Computed band gap, electron affinity, surface energy and ionisation energy for films with (100) faces that contain arsenic

This table gives calculated values, not measured ones: the band gap, electron affinity, surface energy and ionisation energy of 12 films with (100) faces that contain arsenic, obtained with PBEsol in Quantum ESPRESSO.

| crystal | crystal structure | film | band gap (eV) | electron affinity (eV) | surface energy (J/m²) | ionisation energy (eV) |
|---|---|---|---|---|---|---|
| BAsO4(100) | I-4 | 4.5 Å | 2.708 | 3.75 | 1.443 | 6.460 |
| Al2AsP(100) | Pmn2_1 | 9.9 Å | 0.797 | 4.73 | 0.894 | 5.524 |
| AlGa4AsP4(100) | Imm2 | 7.8 Å | 1.073 | 4.25 | 0.855 | 5.323 |
| In3AsN2(100) | Imm2 | 7.5 Å | 0.597 | 4.43 | 0.797 | 5.028 |
| BaZnAsF(100) | P4/nmm | 6.3 Å | 0.616 | 2.88 | 0.679 | 3.499 |
| Al2In3As5(100) | Imm2 | 6.3 Å | 0.440 | 4.72 | 0.672 | 5.164 |
| Ba2PbAs2(100) | Cmc2_1 | 6.7 Å | 0.428 | 3.00 | 0.661 | 3.430 |
| AlInAs2(100) | Pmn2_1 | 8.3 Å | 1.143 | 4.04 | 0.638 | 5.188 |
| In3As2P(100) | Imm2 | 6.4 Å | 0.417 | 4.59 | 0.626 | 5.007 |
| VZn2BAs4(100) | I-4 | 5.3 Å | 0.270 | 4.55 | 0.602 | 4.816 |
| Ga3Sb2As(100) | I-4m2 | 8.4 Å | 0.420 | 4.15 | 0.571 | 4.566 |
| In2BAs3(100) | Imm2 | 5.9 Å | 0.273 | 4.57 | 0.546 | 4.843 |

The band gap ranges from 0.270 eV for VZn2BAs4(100) to 2.708 eV for BAsO4(100). Where the surface energy is higher, the band gap is mostly larger too. The tendency does not hold between In3AsN2(100) and AlInAs2(100): the surface energy is 0.797 J/m² for In3AsN2(100) and 0.638 J/m² for AlInAs2(100), but the band gap is 0.597 eV for In3AsN2(100) and 1.143 eV for AlInAs2(100), so In3AsN2(100) has the smaller band gap.